We calculated the elastic constant C13, elastic constant C33 and elastic constant C12 of 20 crystals of space group P4mm. The method was MACE-MPA-0, and the runs were done in MACE.

| crystal | C13 (GPa) | C33 (GPa) | C12 (GPa) |
|---|---|---|---|
| CuPtRuMo9 | 223 | 242 | 206.67 |
| TiTaNbRu9 | 204 | 326 | 202.11 |
| Ta3W3N4 | 195 | 323 | 347.94 |
| Fe3CoPt | 178 | 254 | 124.31 |
| AlNiRuMo | 160 | 255 | 103.67 |
| ZrTi2TaN4 | 157 | 394 | 249.25 |
| Zr2HfVN4 | 153 | 419 | 184.80 |
| ZrTi2NbN4 | 144 | 430 | 247.52 |
| ZrHfTi2N4 | 143 | 469 | 207.04 |
| Ni2PdSi3 | 115 | 329 | 144.50 |
| MoSiGe | 101 | 332 | 109.37 |
| BaCaHf2O6 | 83 | 223 | 98.21 |
| MnCdCoSi | 81 | 180 | 66.28 |
| AlGaAu | 71 | 120 | 63.43 |
| ScZr3Al12 | 59 | 188 | 76.60 |
| Ti2SnPb3O9 | 50 | 54 | 86.21 |
| MoTeO6 | 43 | 260 | 175.02 |
| Mg2Pb3As3 | 41 | 54 | 36.83 |
| Li2Fe2AsP | 41 | 109 | 56.16 |
| KTi2PC | 23 | 64 | 66.57 |

Now compare the elastic constant C33 with the elastic constant C12. Crystals whose elastic constant C33 is higher mostly have a higher elastic constant C12 too. This is a tendency, not a strict rule. Compare MoSiGe with CuPtRuMo9. The elastic constant C33 is 332 GPa for MoSiGe and 242 GPa for CuPtRuMo9. The elastic constant C12 is 109.37 GPa for MoSiGe and 206.67 GPa for CuPtRuMo9. So here the trend breaks, since the elastic constant C12 of MoSiGe is lower. Here is another exception. Zr2HfVN4 has the higher elastic constant C33, 419 GPa against 323 GPa for Ta3W3N4. Still, its elastic constant C12 is lower: 184.80 GPa against 347.94 GPa. TiTaNbRu9 and Ta3W3N4 almost match in elastic constant C33: 326 GPa against 323 GPa. In elastic constant C12 they differ clearly: 202.11 GPa against 347.94 GPa. Look at the 3 crystals that contain tantalum. On average their elastic constant C12 is 266.43 GPa. For the rest it is 120.78 GPa. Ta3W3N4 has the highest elastic constant C12 here, 347.94 GPa. Mg2Pb3As3 has the lowest, 36.83 GPa.